## Computed elastic constant C44 and mean nearest-neighbour distance for crystals of two elements

The values in this table come from PBE+D3 calculations in VASP 6.6.1 and cover the elastic constant C44 and mean nearest-neighbour distance of 8 crystals of two elements.

| crystal | C44 (GPa) | mean nearest-neighbour distance (Å) |
|---|---|---|
| InAs (zinc blende) | 33.22 | 2.66 |
| CdTe (wurtzite) | 10.13 | 2.83 |
| BAs (zinc blende) | 147.98 | 2.07 |
| AlAs (zinc blende) | 52.37 | 2.47 |
| AlSb (zinc blende) | 37.90 | 2.68 |
| GaSb (zinc blende) | 37.82 | 2.67 |
| CdSe (wurtzite) | 11.28 | 2.65 |
| GaAs (zinc blende) | 53.24 | 2.47 |

Of all entries, BAs reaches the highest elastic constant C44 (147.98 GPa), while CdTe shows the lowest (10.13 GPa). In general, the mean nearest-neighbour distance falls as the elastic constant C44 rises, although not in every case.

AlSb departs from this tendency: its elastic constant C44 is higher than that of CdSe (37.90 GPa against 11.28 GPa), yet its mean nearest-neighbour distance is larger (2.68 Å against 2.65 Å). With only one element exchanged down its group, the elastic constant C44 changes direction along the way: BAs 147.98 GPa, AlAs 52.37 GPa, GaAs 53.24 GPa, InAs 33.22 GPa.